## The Poisson's ratio, shear modulus and volume per atom of crystals that contain manganese

Each row of the table is one of 8 crystals that contain manganese, with its Poisson's ratio, shear modulus and volume per atom as obtained from MACE-MPA-0 calculations in MACE.

\begin{tabular}{lrrrr}
\hline
crystal & structure & Poisson's ratio & shear modulus (GPa) & volume per atom (Å³) \\
\hline
VMn3Al2B4 & Cm & 0.2389 & 141.74 & 9.3 \\
MnFeNiCu & Pmmm & 0.2830 & 76.55 & 12.0 \\
MnCoF4 & Cmm2 & 0.3300 & 32.89 & 13.3 \\
NdMn6Si5Ge & P6mm & 0.2358 & 74.58 & 13.8 \\
MnAl2Mo3 & P4mm & 0.3216 & 72.89 & 14.6 \\
NbVMn & Imma & 0.3382 & 79.77 & 14.4 \\
CaMnPBr & P4/mmm & 0.2368 & 30.06 & 23.4 \\
MnRh2Sn & Heusler & 0.3976 & 40.51 & 15.6 \\
\hline
\end{tabular}

In this table, a larger volume per atom mostly goes along with a lower shear modulus. This does not hold for MnAl2Mo3 and MnCoF4. Although MnAl2Mo3 has the larger volume per atom of the two (14.6 Å³ against 13.3 Å³), its shear modulus is higher, at 72.89 GPa against 32.89 GPa. At 23.4 Å³, the volume per atom of CaMnPBr is the largest in this set, while VMn3Al2B4 has the smallest volume per atom, 9.3 Å³.

These results do not tell whether every crystal listed can actually be made. Some are known only from calculations.